For 11 films with (010) faces, we worked out the density of states near the Fermi level and work function. The method was HSE06, and the program was the unnamed code. The table shows the values. The relaxation of the structures was done beforehand, with r2SCAN.

```
crystal        crystal structure    film  DOS within 0.2 eV of the Fermi level (states/eV per atom)  work function (eV)
WP2(010)                    C2/m   4.7 Å                                                      0.434               5.014
ScWO4(010)                  Cmmm   6.9 Å                                                      0.308               4.454
Ba6NO3F2(010)               C2/m  11.7 Å                                                      0.305               2.369
Cu2GeTe3(010)               Imm2  12.6 Å                                                      0.064               4.742
TiAl5Ru6(010)               Cmmm  19.0 Å                                                      0.534               4.755
Cu4Pd(010)                  I4/m   7.3 Å                                                      0.211               4.419
Cd5HgO6(010)                C2/m   5.0 Å                                                      0.245               4.675
Sc6As2S(010)                C2/m   3.7 Å                                                      0.759               2.845
AlWO4(010)                P2_1/c   6.8 Å                                                      0.334               4.616
MoAs2(010)                  C2/m   8.2 Å                                                      0.412               4.648
YWO4(010)                   Cmmm  10.3 Å                                                      0.233               3.710
```

In this table, the density of states near the Fermi level and the work function do not seem to be related. Compare ScWO4(010) and Ba6NO3F2(010). Their density of states near the Fermi level is nearly equal, at 0.308 states/eV per atom and 0.305 states/eV per atom. Their work function differs clearly, at 4.454 eV and 2.369 eV.